We run r2SCAN calculations in VASP on 6 crystals of three elements and collect their band gap, minimum optical phonon frequency and maximum zone-centre phonon frequency without LO shift in the table below.

```
crystal           band gap (eV)  min. optical phonon at Γ (cm⁻¹)  max. phonon at Γ, no LO shift (cm⁻¹)
Al5GaSb6 (P-4m2)            1.3                             44.1                                342.71
BaPtSi3 (I4mm)              0.0                            117.5                                349.46
BeSnSb2 (I-42d)             0.3                             60.4                                483.74
Rb2SiF6 (Fm-3m)             8.3                             84.8                                732.68
In7Au4Sb (P-43m)            0.0                             48.3                                145.57
YGaN2 (R-3m)                2.0                             72.5                                604.97
```

The table shows a clear tendency. Crystals whose maximum zone-centre phonon frequency without LO shift is higher mostly have a band gap that is larger too. One exception shows up with BaPtSi3 and Al5GaSb6: BaPtSi3 has the higher maximum zone-centre phonon frequency without LO shift (349.46 cm⁻¹ against 342.71 cm⁻¹), and still its band gap is smaller, 0.0 eV against 1.3 eV.